MS2 calculations in VASP gave the maximum atomic spin moment and maximum gap near the Fermi level listed here for 15 point defects in crystals that contain oxygen. The geometries come from an earlier relaxation with PBEsol.

\begin{tabular}{lrrrr}
\hline
crystal & crystal structure & defect & max. spin moment of an atom (μB) & max. gap near the Fermi level (eV) \\
\hline
HfTi3O8 & Cm & 16.7\% Sb & 0.249 & 3.0 \\
MgZnO2 & P3m1 & Zn vacancy, cell of 35 atoms & 0.275 & 1.9 \\
K3NaCr2O8 & P-3m1 & 12.5\% Br & 0.825 & 2.0 \\
CsAlO2 & Fd-3m & Zn-doped, cell of 32 atoms & 0.125 & 4.7 \\
LiO & P-62m & Cl-doped, cell of 36 atoms & 0.081 & 2.6 \\
TaNbO5 & Pmc2\_1 & Ta vacancy, cell of 27 atoms & 1.259 & 1.2 \\
LaB2ClO4 & P-1 & F-doped, cell of 32 atoms & 0.365 & 3.4 \\
Sc2TaNbO8 & P2 & Hf-doped, cell of 24 atoms & 0.344 & 3.7 \\
Na4SnO3 & Cc & Na vacancy (site 4 of 4), cell of 31 atoms & 0.076 & 2.0 \\
SrCaTi2O6 & I-42m & Sr vacancy, cell of 39 atoms & 0.131 & 2.4 \\
ZnGeO3 & R3c & Zn-on-Ge antisite, cell of 40 atoms & 0.141 & 2.0 \\
Si3GeO8 & C2 & Si vacancy (site 1 of 2), cell of 23 atoms & 0.794 & 2.5 \\
ZrHf3O8 & P-42m & Hf vacancy (site 2 of 2), cell of 23 atoms & 0.636 & 2.7 \\
Mg2ZnCdO4 & P3m1 & Cd vacancy, cell of 31 atoms & 0.457 & 1.0 \\
CsPH2O4 & P2\_1/m & H vacancy (1-fold site), cell of 31 atoms & 0.532 & 4.7 \\
\hline
\end{tabular}

Sorting by maximum atomic spin moment gives no clear order in maximum gap near the Fermi level. Of all entries, the Ta vacancy in TaNbO5 has the largest maximum atomic spin moment, at 1.259 μB, while the Na vacancy in Na4SnO3 has the smallest, at 0.076 μB.